### Band gap and volume per atom for a set of crystals of space group P1

Here are calculated values for 20 crystals of space group P1, covering band gap and volume per atom, obtained with PBEsol using Quantum ESPRESSO 7.5. The mean atomic mass in the table is not a calculated result but follows directly from the formula.

| crystal | band gap (eV) | mean atomic mass (u) | volume per atom (Å³) |
|---|---|---|---|
| SiCO4 | 6.379 | 17.35 | 11.9 |
| BPSO3 | 4.748 | 20.31 | 12.8 |
| HfSiCO6 | 4.741 | 34.95 | 11.8 |
| La2B4BrClO8 | 4.173 | 35.28 | 13.6 |
| Ba4Si3GeO12 | 4.171 | 44.91 | 16.1 |
| CsAlSiO4 | 4.019 | 36.00 | 16.3 |
| Si2GeN4 | 3.667 | 26.40 | 11.1 |
| ScAl4GaIn2O12 | 3.138 | 32.21 | 11.2 |
| Li3AlGa2SO5 | 3.095 | 24.94 | 9.8 |
| ZrHf2TiO8 | 2.935 | 52.01 | 11.1 |
| BPS3O | 2.507 | 25.66 | 16.8 |
| GeSnSeS3 | 1.716 | 61.08 | 26.3 |
| Cd12TeSeS10 | 0.673 | 78.17 | 25.8 |
| TeSe5 | 0.231 | 87.08 | 25.2 |
| Cd10Hg2Te10SeS | 0.225 | 121.35 | 33.0 |
| Si3Ge5SnPb | 0.171 | 77.33 | 24.2 |
| In10SbAs6P3 | 0.000 | 90.62 | 27.9 |
| Hg2GeSnSb3P | 0.000 | 123.60 | 30.1 |
| CdCu2GeTe4 | 0.000 | 102.82 | 28.3 |
| SiP2C | 0.000 | 25.51 | 15.3 |

Averaged over the 10 entries that contain oxygen, the band gap is 3.991 eV, while the remaining crystals average 0.668 eV. There is a general tendency for the band gap to be smaller where the mean atomic mass is higher, with some exceptions. One pair that goes against the trend is ZrHf2TiO8 and SiP2C. The mean atomic mass is 52.01 u for ZrHf2TiO8 and 25.51 u for SiP2C, while the band gap is 2.935 eV and 0.000 eV, so the band gap of ZrHf2TiO8 is larger despite its higher mean atomic mass.